## Films that contain aluminium, with calculated band gap, electron affinity and mean nearest-neighbour distance

For 11 films that contain aluminium, the band gap, electron affinity and mean nearest-neighbour distance given here were computed at the LDA level using the unnamed code.

<table>
<tr><th>crystal</th><th>crystal structure</th><th>film</th><th>band gap (eV)</th><th>electron affinity (eV)</th><th>mean nearest-neighbour distance (Å)</th></tr>
<tr><td>AlAgTe2(110)</td><td>I-42d</td><td>8.8 Å</td><td>1.336</td><td>4.2</td><td>2.60</td></tr>
<tr><td>AlN(110)</td><td>zinc blende</td><td>13.8 Å</td><td>2.708</td><td>3.2</td><td>1.85</td></tr>
<tr><td>Al2GaP3(11-20)</td><td>P3m1</td><td>5.8 Å</td><td>0.362</td><td>5.4</td><td>2.32</td></tr>
<tr><td>Al2InBSb4(11-20)</td><td>R3m</td><td>4.2 Å</td><td>1.236</td><td>4.0</td><td>2.46</td></tr>
<tr><td>Al2GaInN4(100)</td><td>I-4</td><td>9.0 Å</td><td>0.416</td><td>4.6</td><td>1.85</td></tr>
<tr><td>Al4C3(11-20)</td><td>R-3m</td><td>6.6 Å</td><td>1.395</td><td>3.6</td><td>1.94</td></tr>
<tr><td>AlAs(10-10)</td><td>wurtzite</td><td>6.9 Å</td><td>1.523</td><td>4.1</td><td>2.39</td></tr>
<tr><td>Al2Ga2As3P(11-20)</td><td>R3m</td><td>3.9 Å</td><td>1.718</td><td>4.0</td><td>2.34</td></tr>
<tr><td>AlGaBiAs(11-20)</td><td>R3m</td><td>8.4 Å</td><td>0.644</td><td>4.1</td><td>2.50</td></tr>
<tr><td>AlInP2(11-20)</td><td>R3m</td><td>9.9 Å</td><td>0.936</td><td>4.7</td><td>2.39</td></tr>
<tr><td>GaAlP2(11-20)</td><td>P3m1</td><td>5.7 Å</td><td>1.076</td><td>4.8</td><td>2.31</td></tr>
</table>

Taken as a whole, the entries with a larger electron affinity show a smaller band gap in most cases. One departure concerns AlAs(10-10) and Al2InBSb4(11-20). The electron affinity is 4.1 eV for AlAs(10-10) and 4.0 eV for Al2InBSb4(11-20), while the band gap is 1.523 eV and 1.236 eV respectively, so the band gap of AlAs(10-10) is larger despite the larger electron affinity.

A mean electron affinity of 4.7 eV is found for the 4 crystals that contain phosphorus, against 4.0 eV for all other entries. The largest electron affinity in the table belongs to Al2GaP3(11-20) (5.4 eV), and the smallest to AlN(110) (3.2 eV).